Elastic constant C44, elastic constant C12 and mean nearest-neighbour distance for crystals of space group R3m

For each of 8 crystals of space group R3m, the file records the elastic constant C44, elastic constant C12 and mean nearest-neighbour distance as calculated with PBE using VASP 6.6.1.

<table>
<tr><th>crystal</th><th>C44 (GPa)</th><th>C12 (GPa)</th><th>mean nearest-neighbour distance (Å)</th></tr>
<tr><td>CdHgS2</td><td>14</td><td>41.32</td><td>2.5789</td></tr>
<tr><td>Al2In3As4P</td><td>27</td><td>35.98</td><td>2.5241</td></tr>
<tr><td>Ga5As4P</td><td>38</td><td>35.65</td><td>2.4542</td></tr>
<tr><td>ZnHgSeS</td><td>18</td><td>38.26</td><td>2.4465</td></tr>
<tr><td>Zn2Cd2HgS5</td><td>18</td><td>40.69</td><td>2.4445</td></tr>
<tr><td>Si3Sn</td><td>42</td><td>37.68</td><td>2.4299</td></tr>
<tr><td>Al4AsP3</td><td>40</td><td>48.86</td><td>2.3934</td></tr>
<tr><td>MgSnN2</td><td>45</td><td>80.99</td><td>2.0654</td></tr>
</table>

- As a rule, though not without exception, a higher elastic constant C44 is accompanied by a smaller mean nearest-neighbour distance in this set.
- One counter-example is Ga5As4P, whose elastic constant C44 of 38 GPa is higher than the 18 GPa of Zn2Cd2HgS5. Even so, its mean nearest-neighbour distance is larger, at 2.4542 Å compared with 2.4445 Å.
- The values of mean nearest-neighbour distance span from 2.0654 Å (MgSnN2) up to 2.5789 Å (CdHgS2).